### Computed values of maximum zone-centre phonon frequency without LO shift and refractive index: crystals of space group Fddd

Calculations with r2SCAN in the unnamed code gave the maximum zone-centre phonon frequency without LO shift and refractive index shown here for 6 crystals of space group Fddd.

| crystal | max. phonon at Γ, no LO shift (cm⁻¹) | long-wavelength refractive index |
|---|---|---|
| Li2SO4 | 1166.7 | 1.6 |
| K2Na2GeSe4 | 288.1 | 2.0 |
| K2Li2GeSe4 | 403.8 | 2.2 |
| K2Ag2GeSe4 | 283.5 | 2.4 |
| K2Au2GeSe4 | 283.7 | 2.4 |
| Na2SO4 | 1149.8 | 1.5 |

Of all entries, Li2SO4 has the highest maximum zone-centre phonon frequency without LO shift, 1166.7 cm⁻¹, and K2Ag2GeSe4 the lowest maximum zone-centre phonon frequency without LO shift, 283.5 cm⁻¹. Where the maximum zone-centre phonon frequency without LO shift is higher, the refractive index is mostly lower. Against the trend, Li2SO4, although its maximum zone-centre phonon frequency without LO shift (1166.7 cm⁻¹) is higher than that of Na2SO4 (1149.8 cm⁻¹), has a refractive index of 1.6, which is higher than the 1.5 of Na2SO4.